### Results: mean nearest-neighbour distance and density for crystals of space group Cmmm that contain oxygen

I ran PBE calculations in Quantum ESPRESSO for 11 crystals of space group Cmmm that contain oxygen and collected their mean nearest-neighbour distance and density in the table below. Mean atomic mass is taken from the formula and is not an output of the runs. Volumes from PBE tend to be a little larger than measured ones, which makes the densities a little too low.

```
crystal  mean nearest-neighbour distance (Å)  density (g/cm³)  mean atomic mass (u)
SnSiO4                                1.8537             5.71                 35.13
VCoO4                                 1.8833             5.18                 28.98
MnCrO4                                1.8955             4.98                 28.49
MnMoO4                                1.9586             5.54                 35.81
MnWO4                                 1.9607             7.44                 50.46
RhIrO4                                1.9716             9.18                 59.85
PtIrO4                                1.9893            11.24                 75.22
NbWO4                                 2.0097             8.10                 56.79
Ta3WO8                                2.0112            10.06                 71.22
Ti8BiO7                               2.0755             5.81                 43.99
Hf3TiO8                               2.1486             9.32                 59.28
```

I get the largest mean nearest-neighbour distance for Hf3TiO8, at 2.1486 Å, and the smallest mean nearest-neighbour distance for SnSiO4, at 1.8537 Å. On the whole, the mean nearest-neighbour distance is larger where the density is higher. One pair that does not fit is RhIrO4 (density 9.18 g/cm³, mean nearest-neighbour distance 1.9716 Å) and Ti8BiO7 (density 5.81 g/cm³, mean nearest-neighbour distance 2.0755 Å). The density of RhIrO4 is higher, and still its mean nearest-neighbour distance is smaller. I see the same break in the pattern for SnSiO4 compared with MnCrO4. SnSiO4 has a higher density, 5.71 g/cm³ to 4.98 g/cm³, while its mean nearest-neighbour distance (1.8537 Å) is smaller than that of MnCrO4 (1.8955 Å). I find a steady increase in mean nearest-neighbour distance when one element moves down its group: MnCrO4 1.8955 Å, MnMoO4 1.9586 Å, MnWO4 1.9607 Å.